Crystals of space group P2_1/m that contain nickel and their minimum optical phonon frequency and lattice parameter c

The table lists the minimum optical phonon frequency and lattice parameter c of 6 crystals of space group P2_1/m that contain nickel. All values were calculated with PBE in the unnamed code.

```
crystal	min. optical phonon at Γ (cm⁻¹)	c (Å)
TiNi	150.02	4.9219
Ni2SiGe	119.42	5.7683
NiPtSiGe	84.87	6.0902
Ni3PdSi4	110.26	7.8462
NiPdSi2	121.17	5.9232
NiPd2IrGe2	64.72	7.4358
```

The lattice parameter c ranges from 4.9219 Å for TiNi to 7.8462 Å for Ni3PdSi4. The lattice parameter c and the minimum optical phonon frequency tend to move in opposite directions. A larger lattice parameter c usually comes with a lower minimum optical phonon frequency. Compare Ni3PdSi4 and NiPtSiGe. The lattice parameter c of Ni3PdSi4 is larger: 7.8462 Å against 6.0902 Å. But its minimum optical phonon frequency is higher: 110.26 cm⁻¹ against 84.87 cm⁻¹. Split the table. The 3 crystals that contain palladium average 7.0684 Å in lattice parameter c. The others average 5.5935 Å.